Calculated values of the substitution energy, distance to the site's neighbours and change in volume per atom are given below for 16 germanium-doped crystals. They were obtained with PBEsol, using VASP.

```
crystal      crystal structure                      defect  substitution energy (eV)  mean distance to neighbours (Å)  change in volume (%)
Ga6PN5                    P3m1  Ge-doped, cell of 36 atoms                     3.648                           2.2767                   4.0
NaPN2                    I-42d  Ge-doped, cell of 32 atoms                     3.500                           1.8281                   3.1
AlIr                 CsCl type  Ge-doped, cell of 32 atoms                     2.477                           2.5818                   0.5
Al4GaP5                    I-4  Ge-doped, cell of 30 atoms                     2.423                           2.4352                   1.0
AlGa2InP4                P-42m  Ge-doped, cell of 32 atoms                     1.565                           2.4219                   0.7
Ga5InAs4P2                P3m1  Ge-doped, cell of 36 atoms                     1.208                           2.5009                   0.8
Ta6Ni16Si7               Fm-3m  Ge-doped, cell of 29 atoms                     1.153                           2.2861                   0.7
In6SbAs5                  P3m1  Ge-doped, cell of 36 atoms                     1.037                           2.6099                   0.0
AlGaSbAs                  Pmm2  Ge-doped, cell of 32 atoms                     0.973                           2.6025                   0.7
Co2NiS4                 spinel  Ge-doped, cell of 28 atoms                     0.946                           2.3644                   2.7
NiPt4Mo2Si5                 Pm  Ge-doped, cell of 24 atoms                     0.508                           2.6020                   0.6
HfPdSi                    Pnma  Ge-doped, cell of 24 atoms                     0.385                           2.6672                   0.6
Si5Sn                     Fmm2  Ge-doped, cell of 36 atoms                    -0.010                           2.4188                   0.3
Zr2InN                P6_3/mmc  Ge-doped, cell of 32 atoms                    -0.151                           3.1402                  -1.1
YAl2               cubic Laves  Ge-doped, cell of 24 atoms                    -0.263                           2.7930                  -0.5
AlGa2In3N6                P3m1  Ge-doped, cell of 36 atoms                    -0.621                           1.8743                  -1.7
```

The change in volume per atom ranges from -1.7 % for Ge-doped AlGa2In3N6 to 4.0 % for Ge-doped Ga6PN5. A tendency is seen for the change in volume per atom to increase with the substitution energy: crystals with a higher substitution energy mostly show a larger change in volume per atom. An exception is provided by Ge-doped AlIr and Ge-doped Co2NiS4. The substitution energy is higher for Ge-doped AlIr, at 2.477 eV compared with 0.946 eV, yet the change in volume per atom of Ge-doped AlIr is smaller, at 0.5 % compared with 2.7 %. Another deviation is observed for Ge-doped In6SbAs5 and Ge-doped HfPdSi. Of the two, the higher substitution energy belongs to Ge-doped In6SbAs5, at 1.037 eV against 0.385 eV, whereas the change in volume per atom of Ge-doped In6SbAs5 is smaller, at 0.0 % against 0.6 %.

The defects are neutral, and their energies refer to atoms exchanged with the pure elements.